### The minimum direct gap and electron affinity of films that contain germanium

Calculated with LDA in GPAW 26.7.0, the minimum direct gap and electron affinity of 9 films that contain germanium are set out below. All crystal structures were relaxed beforehand with PBEsol.

| crystal | crystal structure | film | minimum direct gap (eV) | electron affinity (eV) |
|---|---|---|---|---|
| SiGeO4(110) | I4_1md | 4.3 Å | 3.123 | 5.851 |
| GeO2(0001) | P3_121 | 7.6 Å | 2.771 | 5.795 |
| ZnTl2GeSe4(100) | I-42m | 11.9 Å | 0.518 | 5.225 |
| Cd3Ge5Pb2N10(11-20) | – | 8 Å, Pb at the surface | 0.516 | 4.448 |
| Ge2SnTe2Se(010) | Cm | 10.4 Å | 0.639 | 4.233 |
| GeSnTe2(010) | Cm | 4.3 Å | 0.727 | 3.953 |
| GeSn(10-10) | wurtzite | 3.7 Å, H-capped | 1.240 | 3.728 |
| Si3GeSn2(100) | I-4m2 | 8.3 Å, H-capped | 0.856 | 3.638 |
| Ge3Sn(11-20) | P3m1 | 8.3 Å, H-capped | 1.169 | 3.498 |

At 3.123 eV, the minimum direct gap of SiGeO4(110) is the largest in the table. The minimum direct gap of Cd3Ge5Pb2N10(11-20), at 0.516 eV, is the smallest. No clear pattern links the minimum direct gap to the electron affinity in these data.